Point defects in crystals that contain sulfur compared by maximum gap near the Fermi level and distance to the site's neighbours

Each row of the table belongs to one of 13 point defects in crystals that contain sulfur and shows its maximum gap near the Fermi level and distance to the site's neighbours, as SIESTA 5.4.2 calculates them with PBEsol.

| crystal | crystal structure | defect | max. gap near the Fermi level (eV) | mean distance to neighbours (Å) |
|---|---|---|---|---|
| Ag4SO | P-43m | F-doped, cell of 24 atoms | 0.25 | 2.183 |
| Cu2ZnSnS4 | I-4 | Ti-doped, cell of 40 atoms | 0.56 | 2.298 |
| ZnHgS2 | Cm | 11.1% Al | 0.80 | 2.304 |
| TaCu3S4 | P-43m | 16.7% Zn | 1.86 | 2.401 |
| ZnS | zinc blende | 25% Ag | 1.82 | 2.442 |
| CdS | zinc blende | P-doped, cell of 32 atoms | 1.04 | 2.485 |
| GaCuHg2S4 | I-4 | 10% Ag | 0.20 | 2.503 |
| Zn2SeS | R3m | Cd-doped, cell of 28 atoms | 1.57 | 2.541 |
| Zn3SeS2 | R3m | 8.33% Cl | 1.48 | 2.548 |
| Pt3Se4S2 | – | Te-doped, sheet, cell of 27 atoms | 1.19 | 2.668 |
| TiSn4S10 | – | 5% Cl, sheet | 0.69 | 2.683 |
| ZrHfS4 | P2_1/m | Sb-doped, cell of 24 atoms | 0.69 | 2.700 |
| Rb2MnS2 | Ibam | 12.5% Ba | 0.84 | 3.412 |

We find no clear pattern between the distance to the site's neighbours and the maximum gap near the Fermi level in these crystals.